**Minimum direct gap and ionisation energy of films with (11-20) faces**

The table lists the minimum direct gap and ionisation energy of 16 films with (11-20) faces, calculated with PBE in Quantum ESPRESSO 7.5.

```
crystal            crystal structure                    film  minimum direct gap (eV)  ionisation energy (eV)
LiTaO3(11-20)                    R-3                   7.9 Å                      4.2                   6.961
K5BrCl4(11-20)                  R-3m                   6.8 Å                      3.8                   5.459
MgZn4SeS4(11-20)                 R3m                   7.8 Å                      2.6                   6.166
Zn4CdSeS4(11-20)                 R3m                   5.9 Å                      2.2                   6.025
Al4GaAs5(11-20)                  R3m                   4.1 Å                      2.0                   5.534
LiO(11-20)                  P6_3/mmc                   7.9 Å                      1.9                   4.532
Ga2AsP(11-20)                      –  8 Å, As at the surface                      1.9                   5.295
Ga2In3As4P(11-20)                R3m                   4.2 Å                      1.7                   5.218
AlInO3(11-20)                    R3c                   7.8 Å                      1.7                   6.535
CuAuI2(11-20)                   P3m1                   6.7 Å                      1.7                   5.225
Al3Sb2As(11-20)                 P3m1                   8.6 Å                      1.2                   4.977
InSb(11-20)                 wurtzite                   7.0 Å                      1.1                   4.903
MgAl2N2(11-20)                  R-3m                   6.1 Å                      1.0                   3.970
SiPbC2(11-20)                    R3m                   3.4 Å                      0.7                   4.853
YInP2(11-20)                    R-3m                   8.0 Å                      0.4                   4.214
Y2Se2S(11-20)                  P-6m2                   6.6 Å                      0.3                   3.678
```

As a rule, where the ionisation energy is higher, the minimum direct gap is larger too. Compare AlInO3(11-20) with K5BrCl4(11-20): ionisation energy 6.535 eV against 5.459 eV, minimum direct gap 1.7 eV against 3.8 eV. The ionisation energy of AlInO3(11-20) is higher, and still its minimum direct gap is smaller.